# Calculated formation energy and density of states near the Fermi level of crystals that contain tin

The entries in the table are the formation energy and density of states near the Fermi level of 12 crystals that contain tin, computed with PBE in Quantum ESPRESSO 7.5. The mean atomic mass is simply obtained from the formula, whereas the other values come from the calculations.

```
crystal,structure,formation energy (eV/atom),mean atomic mass (u),DOS within 0.2 eV of the Fermi level (states/eV per atom)
Si3GeSn4,Pm,0.150,78.97,0.08
SiSn,Pmma,0.162,73.40,0.15
SiGe4Sn5,R3m,0.113,91.22,0.16
Ge3Sn3Pb4,Imm2,0.187,140.28,0.21
SiSn5Pb4,R3m,0.186,145.04,0.23
CuAg2Sn,P2_1/m,0.028,99.50,0.26
LiTlSnSb2,P-4m2,-0.084,114.71,0.30
LiCuSn2,P-3m1,-0.133,76.98,0.34
In3Pt2Sn,R3m,-0.465,142.22,0.41
NiPtSn2,Pnnm,-0.403,122.80,0.42
AuSn2Pb2,Aea2,-0.056,169.76,0.49
InNiAuSn,P3m1,-0.200,122.30,0.53
```

Of the crystals listed, Ge3Sn3Pb4 has the highest formation energy, 0.187 eV/atom, and In3Pt2Sn the lowest, −0.465 eV/atom. The density of states near the Fermi level and the formation energy run roughly against each other: a higher density of states near the Fermi level usually comes with a lower formation energy.

Ge3Sn3Pb4 and Si3GeSn4 show that the rule can fail. The density of states near the Fermi level is higher for Ge3Sn3Pb4 (0.21 states/eV per atom) than for Si3GeSn4 (0.08 states/eV per atom), whereas the formation energy is higher for Ge3Sn3Pb4 (0.187 eV/atom) than for Si3GeSn4 (0.150 eV/atom). Taking the 4 crystals that contain silicon as one group and the rest as another, the mean formation energy comes to 0.153 eV/atom and −0.141 eV/atom.